Crystals of space group R-3m: calculated density and mean nearest-neighbour distance

Table 1 gives calculated values of density and mean nearest-neighbour distance for 12 crystals of space group R-3m. The calculations used MACE-MPA-0 and were run in MACE. The mean atomic mass is not a calculated result. It follows directly from the chemical formula. The calculations do not establish that all of these crystals can be made. Several exist only as theoretical structures.

| crystal | density (g/cm³) | mean atomic mass (u) | mean nearest-neighbour distance (Å) |
|---|---|---|---|
| Si3C | 2.66 | 24 | 1.9004 |
| Re3O4 | 14.15 | 89 | 2.0389 |
| ZnGeN2 | 6.83 | 42 | 2.1167 |
| SrCdF4 | 4.98 | 46 | 2.4103 |
| MnFe2Si | 7.45 | 49 | 2.4157 |
| Zr5Al2C3 | 5.50 | 55 | 2.4397 |
| MgSiP2 | 2.86 | 29 | 2.4909 |
| Li4AlAgPt2 | 8.29 | 69 | 2.5648 |
| Li4AlAgPd2 | 5.49 | 47 | 2.5875 |
| PtRu | 16.72 | 148 | 2.7457 |
| RuMo | 10.96 | 99 | 2.7537 |
| La2GaAgAu4 | 11.20 | 155 | 2.9420 |

Where the mean atomic mass is higher, the mean nearest-neighbour distance is usually larger as well. A counterexample is found in Re3O4 and MgSiP2. With 89 u against 29 u, Re3O4 has the higher mean atomic mass. With 2.0389 Å against 2.4909 Å, its mean nearest-neighbour distance is still smaller than that of MgSiP2. Of the crystals listed, La2GaAgAu4 has the largest mean nearest-neighbour distance, at 2.9420 Å. The smallest mean nearest-neighbour distance belongs to Si3C, at 1.9004 Å.